Computed surface energy and density of states near the Fermi level of films with (110) faces

The table lists the surface energy and density of states near the Fermi level of 11 films with (110) faces, calculated at the r2SCAN level with GPAW.

| crystal | crystal structure | film | surface energy (J/m²) | DOS within 0.2 eV of the Fermi level (states/eV per atom) |
|---|---|---|---|---|
| Cd(110) | I4/mmm | 13.6 Å | 0.35 | 0.293 |
| PtSn4(110) | Ccce | 8.4 Å | 0.57 | 0.455 |
| NiPdSi2(110) | Pmm2 | 9.1 Å | 0.82 | 0.238 |
| MgCuSb(110) | half-Heusler | 10.9 Å | 0.84 | 0.149 |
| Al2CuIr(110) | Cmme | 8.6 Å | 1.75 | 0.353 |
| TiAlCu2(110) | Heusler | 6.3 Å | 1.94 | 0.793 |
| Mo6C5(110) | C2/m | 4.4 Å | 2.26 | 0.725 |
| TaNbRu2(110) | P4/mmm | 6.4 Å | 2.51 | 0.736 |
| NbRh(110) | P4/mmm | 10.0 Å | 2.58 | 0.938 |
| NiRu(110) | P4/mmm | 10.9 Å | 2.77 | 1.403 |
| TiRu(110) | CsCl type | 8.6 Å | 2.77 | 0.650 |

The density of states near the Fermi level ranges from 0.149 states/eV per atom for MgCuSb(110) to 1.403 states/eV per atom for NiRu(110). Crystals with a higher density of states near the Fermi level tend to have a higher surface energy. A counterexample is given by TiAlCu2(110) and TiRu(110). With a density of states near the Fermi level of 0.793 states/eV per atom, TiAlCu2(110) exceeds TiRu(110) (0.650 states/eV per atom) in this respect, but its surface energy, 1.94 J/m², is lower than the 2.77 J/m² found for TiRu(110). For the 3 entries that contain ruthenium, the mean density of states near the Fermi level amounts to 0.930 states/eV per atom, as against 0.493 states/eV per atom for the rest.